Table of surface energy and mean nearest-neighbour distance: films with (11-20) faces

This table holds the surface energy and mean nearest-neighbour distance of 13 films with (11-20) faces. All values were computed in UPET 0.3.1 at the PET-OMAD-S level.

\begin{tabular}{lrrrr}
\hline
crystal & crystal structure & film & surface energy (J/m²) & mean nearest-neighbour distance (Å) \\
\hline
ZnCdSe2(11-20) & P3m1 & 6.3 Å & 0.312 & 2.45 \\
CsLuS2(11-20) & R-3m & 4.0 Å & 0.291 & 2.78 \\
MgZnCd2S4(11-20) & P3m1 & 6.0 Å & 0.442 & 2.38 \\
InCuO2(11-20) & R3m & 3.5 Å & 0.614 & 1.93 \\
GaAs(11-20) & wurtzite & 8.1 Å & 0.585 & 2.43 \\
CdPbSe2(11-20) & R-3m & 4.2 Å & 0.229 & 2.66 \\
AlB3As2P2(11-20) & R3m & 3.4 Å & 0.911 & 1.95 \\
Ag2PdSn(11-20) & P3m1 & 4.6 Å & 0.868 & 2.67 \\
Ga2InBiSb2(11-20) & P3m1 & 4.5 Å & 0.375 & 2.66 \\
Zr2SnC(11-20) & P6\_3/mmc & 8.4 Å & 2.057 & 2.40 \\
Al4Bi2SbP(11-20) & P3m1 & 8.7 Å & 0.398 & 2.56 \\
Zr2Ti2C3N(11-20) & R-3m & 4.7 Å & 3.481 & 2.14 \\
HfSiC2(11-20) & R3m & 9.8 Å & 1.423 & 1.93 \\
\hline
\end{tabular}

As a tendency, the crystals with the higher surface energies are those with the smaller mean nearest-neighbour distances, with some exceptions. Compare Ag2PdSn(11-20) and ZnCdSe2(11-20): the surface energy is 0.868 J/m² for Ag2PdSn(11-20) and 0.312 J/m² for ZnCdSe2(11-20), while the mean nearest-neighbour distance is 2.67 Å and 2.45 Å. So here the higher surface energy goes with the larger mean nearest-neighbour distance. A further case is Zr2SnC(11-20) compared with InCuO2(11-20). Although Zr2SnC(11-20) has the higher surface energy of the two, at 2.057 J/m² against 0.614 J/m², it shows the larger mean nearest-neighbour distance, 2.40 Å against 1.93 Å.